# Distance to the site's neighbours and change in volume per atom for a set of point defects in crystals that contain molybdenum

Calculations with PET-OMat-S in UPET were carried out for 20 point defects in crystals that contain molybdenum, and the resulting distance to the site's neighbours and change in volume per atom are collected in the table.

| crystal | crystal structure | defect | mean distance to neighbours (Å) | change in volume (%) |
|---|---|---|---|---|
| TiMoC2 | R-3m | Cl-doped, cell of 28 atoms | 2.4755 | 4.078 |
| MoSi4C5 | P3m1 | As-doped, cell of 40 atoms | 2.3886 | 3.262 |
| TiV2MoO10 | P4mm | Cl-doped, cell of 28 atoms | 2.4202 | 1.767 |
| GaMo3 | Pm-3n | Pb-doped, cell of 32 atoms | 2.8636 | 1.753 |
| Li4CrMoO8 | Amm2 | Mg-doped, cell of 28 atoms | 2.0306 | 1.480 |
| Mo3Ge | Pm-3n | In-doped, cell of 32 atoms | 2.8306 | 1.203 |
| MoB2 | P6/mmm | 12.5% Nb | 2.4275 | 0.802 |
| NiMoSi | half-Heusler | Cu-doped, cell of 24 atoms | 2.4512 | 0.481 |
| Mo | bcc | 3.12% Ta | 2.7634 | 0.428 |
| WMo2 | C2/m | Nb-doped, cell of 36 atoms | 2.7655 | 0.389 |
| Ta2W2Mo | R3m | Ag-doped, cell of 35 atoms | 2.8303 | 0.335 |
| TaMoN2 | P-6 | W-doped, cell of 36 atoms | 2.1399 | 0.066 |
| Al5Mo | R-3c | W-doped, cell of 48 atoms | 2.7891 | 0.020 |
| WMoSi2Ge2 | P4mm | 25% Ga | 2.6918 | 0.004 |
| Ru5Mo3 | Pmm2 | W-doped, +3% biaxial strain in the (001) plane, cell of 32 atoms | 2.8028 | -0.044 |
| SrMoO4 | I4_1/a | Ta-doped, cell of 24 atoms | 1.8742 | -0.166 |
| MoGe2 | I4/mmm | Re-doped, cell of 27 atoms | 2.7282 | -0.349 |
| WMoN2 | P6_3/mmc | Ti-doped, cell of 32 atoms | 2.2097 | -0.350 |
| Ta3Al2Mo3C4 | P3m1 | 16.7% Si | 2.9258 | -0.741 |
| MoSiC2 | R3m | N-doped, cell of 28 atoms | 1.8291 | -1.016 |

The smallest change in volume per atom is obtained for N-doped MoSiC2 (-1.016 %) and the largest change in volume per atom for Cl-doped TiMoC2 (4.078 %). The values of change in volume per atom show no clear dependence on distance to the site's neighbours here.